# Calculated minimum direct gaps, crystals of space group P-4m2 that contain oxygen

Below: minimum direct gaps for 9 crystals of space group P-4m2 that contain oxygen, as calculated with PBE in ABINIT. Structures used here came from an earlier relaxation with PBEsol. The mean atomic mass in the table was not calculated in these runs. It follows from the formula.

```
crystal	mean atomic mass (u)	minimum direct gap (eV)
TaAlO4	45.32	3.1
NbAlO4	30.65	2.3
ScNbO4	33.64	2.2
YTaO4	55.64	2.9
NbInO4	45.29	2.4
Zr3HfO8	48.35	4.2
ScTaO4	48.32	3.1
NbGaO4	37.77	2.4
ZrTiO4	33.85	2.5
```

Crystals with a higher mean atomic mass mostly had a larger minimum direct gap as well. YTaO4 and TaAlO4 were one exception. Although YTaO4 had the higher mean atomic mass (55.64 u, against 45.32 u for TaAlO4), its minimum direct gap of 2.9 eV was smaller than the 3.1 eV of TaAlO4. The mean minimum direct gap was 2.3 eV among the 4 crystals that contain niobium and 3.2 eV among the rest.